### Calculated volume per atom and formation energy across crystals of space group C222 that contain germanium

The table lists the volume per atom and formation energy of 10 crystals of space group C222 that contain germanium, which we calculate with PBEsol in VASP.

| crystal | volume per atom (Å³) | formation energy (eV/atom) |
|---|---|---|
| W2MoGe6 | 15.0 | −0.027 |
| Zr2TaGe6 | 17.0 | −0.528 |
| Sr2Au3PdGe4 | 20.6 | −0.579 |
| HfV3Si4Ge4 | 14.2 | −0.381 |
| AuPtGe8 | 18.1 | −0.041 |
| Ba2Si3Ge | 25.5 | −0.422 |
| TaNb2Ge6 | 15.8 | −0.402 |
| AlPd2Ge | 15.1 | −0.445 |
| Ti2WGe6 | 15.2 | −0.367 |
| Si4GeSn | 22.6 | 0.086 |

The formation energy does not follow the volume per atom in any clear way here. The volume per atom barely separates W2MoGe6 (15.0 Å³) from AlPd2Ge (15.1 Å³), yet their formation energy differs clearly, at −0.027 eV/atom and −0.445 eV/atom.